Surface energy, ionisation energy, band gap and mean nearest-neighbour distance of films with (001) faces

The surface energy, ionisation energy, band gap and mean nearest-neighbour distance of 7 films with (001) faces follow. They were calculated with the unnamed plane-wave code, using PBE.

```
crystal       crystal structure    film  surface energy (J/m²)  ionisation energy (eV)  band gap (eV)  mean nearest-neighbour distance (Å)
GeO2(001)                  C2/m   6.4 Å                    0.3                    7.54           1.78                                1.826
MnMoO4(001)                P2/c   7.5 Å                    0.8                    5.46           0.45                                1.840
TiO2(001)                P2_1/c  10.0 Å                    0.5                    7.62           2.73                                1.842
HfO2(001)                rutile  14.6 Å                    1.8                    5.60           3.58                                2.030
Mg2ZnO3(001)               Immm  18.2 Å                    2.0                    4.39           1.49                                2.088
RuS2(001)                  Pnnm  19.8 Å                    1.4                    4.95           0.17                                2.269
AgP2(001)                P2_1/c  18.1 Å                    0.9                    5.13           0.25                                2.290
```

Of all entries, TiO2(001) has the highest ionisation energy: 7.62 eV. At the other end is Mg2ZnO3(001), with 4.39 eV. The ionisation energy and the surface energy tend to move in opposite directions. A higher ionisation energy usually comes with a lower surface energy. Compare HfO2(001) and AgP2(001). The ionisation energy of HfO2(001) is higher: 5.60 eV against 5.13 eV. But its surface energy is higher: 1.8 J/m² against 0.9 J/m².